### Progress table: band gaps of crystals that contain sodium

In this round I calculated band gaps for 12 crystals that contain sodium using GPAW with HSE06@PBE, and I list the values here. I did not relax the structures in this step. They come from an earlier relaxation with PBE. I list the mean atomic mass for reference. It comes from the chemical formula, not from the calculations.

```
crystal       structure  mean atomic mass (u)  band gap (eV)
Ba2NaLiBi2        P-62m                   120            1.0
KNa2SbI6           P4/m                    97            0.8
NaCa2Ta3O10      P4/mmm                    50            4.1
NaLaSn2O6         Fm-3m                    50            3.0
NaLiBr2          P4/mmm                    47            3.9
KNaCl2             R-3m                    33            6.2
CsRbNa2H4O4          Cm                    28            4.1
NaAsF6              R-3                    26            7.5
Na4B2O5            C2/c                    18            5.4
NaLiCO3            C2/m                    15            6.0
Na4H3F           P4/mmm                    14            5.0
NaLi3H8Cl4O4       C2/m                    13            6.5
```

- As far as I can see, the band gap tends to run against the mean atomic mass: where the mean atomic mass is higher, the band gap is usually smaller.
- I note an exception in KNaCl2 compared with Na4H3F: its mean atomic mass is higher (33 u versus 14 u), while its band gap is larger (6.2 eV versus 5.0 eV).
- NaAsF6 and NaLiCO3 break the tendency as well. In my results NaAsF6 has the higher mean atomic mass, 26 u against 15 u for NaLiCO3, while its band gap of 7.5 eV is larger than the 6.0 eV I obtained for NaLiCO3.

Some of these crystals exist only on paper, and calculations of this kind cannot show whether each of them can be made.